**Calculated density of states near the Fermi level and work function for films that contain tantalum**

The table lists density of states near the Fermi level and work function for 17 films that contain tantalum. All values were calculated with LDA in VASP. All structures come from an earlier relaxation with PBEsol.

| crystal | crystal structure | film | DOS within 0.2 eV of the Fermi level (states/eV per atom) | work function (eV) |
|---|---|---|---|---|
| TaAl3(100) | I4/mmm | 7.7 Å | 0.528 | 4.558 |
| TaNbN2(10-10) | – | 10 Å, N at the surface | 0.408 | 4.492 |
| Ta6Cr4C5(11-20) | – | 8 Å, Cr at the surface | 0.751 | 4.468 |
| TaMn2Al(110) | Heusler | 6.3 Å | 1.092 | 4.956 |
| Hf3Ta2NbSi4(100) | – | 14 Å, Nb at the surface | 0.751 | 4.514 |
| Ta3Ga2(100) | – | 10 Å, Ga at the surface | 0.675 | 4.653 |
| Ta2V7(111) | – | 8 Å, Ta at the surface | 1.472 | 3.664 |
| TiTaSi2Ge2(100) | C2 | 10.6 Å | 0.505 | 4.540 |
| TaW2Si2Ge(001) | – | 12 Å, Ta at the surface | 0.485 | 3.920 |
| Sc4Ta6C5(11-20) | – | 8 Å, Sc at the surface | 0.887 | 3.065 |
| TaNbW(001) | – | 10 Å, Ta at the surface | 1.123 | 4.313 |
| TaW6(001) | C2/m | 21.1 Å | 0.512 | 4.363 |
| TiTaRu2(100) | Pmma | 4.4 Å | 0.653 | 4.645 |
| ScTaC2(11-20) | R-3m | 6.3 Å | 0.217 | 3.800 |
| Ta2NbCN2(10-10) | – | 9 Å, C at the surface | 0.424 | 4.916 |
| TaSi2(0001) | P6_222 | 6.6 Å | 0.822 | 4.436 |
| TaNbN(100) | P4/nmm | 4.7 Å | 0.803 | 4.087 |

- Ta2V7(111) has the highest density of states near the Fermi level in the table, at 1.472 states/eV per atom. ScTaC2(11-20) has the lowest, at 0.217 states/eV per atom.
- No clear pattern links the work function to the density of states near the Fermi level in this set.
- With a work function of 4.313 eV, TaNbW(001) nearly matches TaW6(001) at 4.363 eV. The density of states near the Fermi level is 1.123 states/eV per atom for TaNbW(001) but 0.512 states/eV per atom for TaW6(001).